# Films with (11-20) faces: surface energy and mean nearest-neighbour distance

Below are PET-OMAD-S+D3(BJ) results for 13 films with (11-20) faces. The calculations were run in UPET 0.3.1 and give the surface energy and mean nearest-neighbour distance of each crystal.

| crystal | crystal structure | film | surface energy (J/m²) | mean nearest-neighbour distance (Å) |
|---|---|---|---|---|
| AlGeP(11-20) | P3m1 | 5.9 Å | 1.30 | 2.36 |
| Cd2PI(11-20) | P3m1 | 10.9 Å | 0.47 | 2.55 |
| TiSiC2(11-20) | P3m1 | 6.4 Å | 2.55 | 1.87 |
| Al2InSb3(11-20) | P3m1 | 4.4 Å | 0.69 | 2.65 |
| GaBPN(11-20) | R3m | 9.6 Å | 1.86 | 1.72 |
| In2S3(11-20) | R-3 | 12.9 Å | 0.68 | 2.48 |
| Mg3ZnO4(11-20) | R-3m | 6.0 Å | 2.58 | 2.00 |
| GaAlSb2(11-20) | R3m | 4.3 Å | 0.73 | 2.61 |
| Al2GaP3(11-20) | P3m1 | 5.8 Å | 1.30 | 2.32 |
| MgTe(11-20) | wurtzite | 13.8 Å | 0.51 | 2.73 |
| TiSi3C4(11-20) | P3m1 | 6.3 Å | 2.80 | 1.83 |
| Ga5As4P(11-20) | R3m | 4.0 Å | 0.84 | 2.37 |
| LaYO3(11-20) | P3m1 | 3.8 Å | 1.25 | 2.17 |

Mean nearest-neighbour distance and surface energy tend to move in opposite directions. Where the mean nearest-neighbour distance is larger, the surface energy is usually lower. Compare Al2InSb3(11-20) with Cd2PI(11-20). The mean nearest-neighbour distance is 2.65 Å for Al2InSb3(11-20) and 2.55 Å for Cd2PI(11-20). The surface energy, however, is 0.69 J/m² for Al2InSb3(11-20) and 0.47 J/m² for Cd2PI(11-20), so that of Al2InSb3(11-20) is higher. The surface energy of TiSi3C4(11-20) is the highest in this set, at 2.80 J/m². At the other end, Cd2PI(11-20) has a surface energy of 0.47 J/m².